Mean nearest-neighbour distance, surface energy and ionisation energy results for films with (110) faces

All values in this table were calculated with WC, using SIESTA. It covers the mean nearest-neighbour distance, surface energy and ionisation energy of 10 films with (110) faces.

```
crystal       crystal structure    film  mean nearest-neighbour distance (Å)  surface energy (J/m²)  ionisation energy (eV)
CdCN2(110)                I-42d  13.8 Å                                 1.48                   0.28                     5.9
ZnF2(110)                rutile  10.0 Å                                 1.99                   0.57                     8.3
ScInN2(110)              P4/mmm   9.1 Å                                 2.22                   1.09                     3.8
GaCuSe2(110)              I-42d  11.9 Å                                 2.40                   0.46                     5.2
TlCuSe2(110)              I-42d   6.2 Å                                 2.44                   0.38                     5.1
SrF2(110)              fluorite  10.4 Å                                 2.44                   0.70                     6.0
GaAs(110)           zinc blende  12.1 Å                                 2.46                   0.71                     4.8
BaSrO2(110)              P4/mmm   8.2 Å                                 2.57                   0.53                     2.5
InBi(110)           zinc blende  12.1 Å                                 2.92                   0.36                     4.0
SrTe(110)             rock salt  11.9 Å                                 3.24                   0.71                     3.7
```

- As a rule, where the mean nearest-neighbour distance was larger, the ionisation energy was lower.
- TlCuSe2(110) and ScInN2(110) went against this trend. TlCuSe2(110) had the larger mean nearest-neighbour distance of the two (2.44 Å against 2.22 Å), yet its ionisation energy was higher: 5.1 eV against 3.8 eV.
- The upper end of the ionisation energy range was 8.3 eV, for ZnF2(110). The lower end was 2.5 eV, for BaSrO2(110).